MACE calculations at the MACE-MPA-0 level were carried out for 16 crystals of space group P-6, and the resulting elastic constant C13, density and elastic constant C33 are tabulated below.

```
crystal      C13 (GPa)  density (g/cm³)  C33 (GPa)
Ta2WN3          229.99            15.04        476
TaCrWN3         224.64            12.46        596
TiTaWN3         208.12            11.81        535
Ta3Pt3SiGe2     207.22            15.09        269
ScIr6AsP3       206.16            13.69        311
Ta3Ru3SiGe2     190.51            12.19        261
Nb3Co3Si2Ge     176.45             7.84        298
HfTa2N3         161.94            13.81        467
NbRuN2          153.63             8.38        341
Hf3Co3SiGe2     142.77            10.87        262
Ti3Ni3Si2Ge     142.29             6.15        257
Co6SiGeSn       136.71             8.33        182
V3Al3N8          91.76             3.20        259
LaCeCl6          30.69             3.78         67
Ca3Li3SbAsP      27.25             3.11         94
CaHgSnSe3         4.75             4.77         25
```

The elastic constant C13 is mostly higher where the elastic constant C33 is higher. An exception is formed by HfTa2N3 and Ta3Pt3SiGe2: the elastic constant C33 of HfTa2N3 (467 GPa) is higher than that of Ta3Pt3SiGe2 (269 GPa), yet its elastic constant C13 (161.94 GPa) is lower than that of Ta3Pt3SiGe2 (207.22 GPa). Of all entries, the elastic constant C13 is highest for Ta2WN3 (229.99 GPa) and lowest for CaHgSnSe3 (4.75 GPa).